### Table of maximum shift of a host atom, outward shift of the neighbours, defect formation energy and density of states near the Fermi level for point defects in crystals that contain niobium

This table holds the maximum shift of a host atom, outward shift of the neighbours, defect formation energy and density of states near the Fermi level of 7 point defects in crystals that contain niobium. The numbers come from PBEsol calculations run in Quantum ESPRESSO 7.5.

```
crystal,crystal structure,defect,max. shift of a host atom (Å),mean outward shift of neighbours (Å),defect formation energy (eV),DOS within 0.4 eV of the Fermi level (states/eV per atom)
YNbMo4,F-43m,"Nb-on-Y antisite, cell of 24 atoms",0.032,-0.029,0.1,0.722
ZrNbCN,R3m,"C-on-N antisite, cell of 28 atoms",0.039,-0.024,1.6,0.311
ZrNbC2,R-3m,"Zr vacancy, cell of 27 atoms",0.080,0.053,7.0,0.264
Ti4Nb3Al9,P4/mmm,"Nb-on-Al antisite (next to 8 Al and 4 Ti), cell of 32 atoms",0.106,0.028,-0.6,0.613
TaNb2N3,P-6m2,"Ta vacancy, cell of 23 atoms",0.111,0.085,4.1,0.279
TaNbC2,P-6m2,"Ta vacancy, cell of 31 atoms",0.114,0.059,4.9,0.351
TiTaNb2N4,P3m1,"Ta vacancy, cell of 31 atoms",0.206,0.094,3.7,0.373
```

As a rule, a higher density of states near the Fermi level comes with a lower defect formation energy. There may be exceptions. Take the Nb-on-Y antisite in YNbMo4 and the Nb-on-Al antisite in Ti4Nb3Al9. The density of states near the Fermi level of the Nb-on-Y antisite in YNbMo4 is higher (0.722 states/eV per atom vs. 0.613 states/eV per atom), but its defect formation energy is higher (0.1 eV vs. -0.6 eV). This goes against the trend. Of the crystals listed, 3 contain carbon. Their defect formation energy averages 4.5 eV, against 1.8 eV for the others. Defect energies here refer to the pure elements as the source and sink of atoms. The defects are neutral.